Each row gives the calculated change in volume per atom and distance to the site's neighbours of one of 15 point defects in crystals that contain selenium (LDA, CP2K).

\begin{tabular}{lrrrr}
\hline
crystal & crystal structure & defect & change in volume (\%) & mean distance to neighbours (Å) \\
\hline
Ge2SnTe2Se & P3m1 & P-doped, cell of 24 atoms & -1.846 & 2.6985 \\
Mo4Te7Se & P3m1 & 4.76\% Sb & -1.180 & 2.7030 \\
Pb4SeS3 & Cmmm & 6.25\% Al, +1.5\% biaxial strain in the (001) plane & -0.940 & 2.6366 \\
Se & P3\_121 & 5.56\% Cl & -0.936 & 2.6529 \\
CdHg2Te2Se & P3m1 & As-doped, cell of 24 atoms & -0.807 & 2.5626 \\
Zn5CdTeSe5 & Cm & 6.67\% Cu & -0.750 & 2.3826 \\
Ga2TeSe & R3m & 14.3\% Bi, −1.2\% biaxial strain in the (0001) plane & -0.695 & 2.6514 \\
Mo4Se3S5 & P3m1 & 20\% As & -0.473 & 2.5748 \\
Mo2TeSe2S & P3m1 & Br-doped, +1.5\% biaxial strain in the (0001) plane, cell of 24 atoms & -0.420 & 2.6031 \\
Cd3TeSe2 & P3m1 & As-doped, cell of 54 atoms & -0.217 & 2.5394 \\
Cu2HgSiSe4 & I-4 & Ge-doped, cell of 32 atoms & 0.794 & 2.4016 \\
Zr2SeS3 & P3m1 & P-doped, cell of 24 atoms & 1.413 & 2.4870 \\
ZnCdTeSe & Pmm2 & 25\% In & 2.078 & 2.7626 \\
Mo4Te5Se3 & P3m1 & Sb-doped, cell of 36 atoms & 2.275 & 2.8435 \\
ZrSe3 & P2\_1/m & 25\% La & 6.460 & 2.9757 \\
\hline
\end{tabular}

Sorting by change in volume per atom gives no clear order in distance to the site's neighbours. The distance to the site's neighbours ranges from 2.3826 Å for Zn5CdTeSe5 with 6.67% Cu to 2.9757 Å for ZrSe3 with 25% La.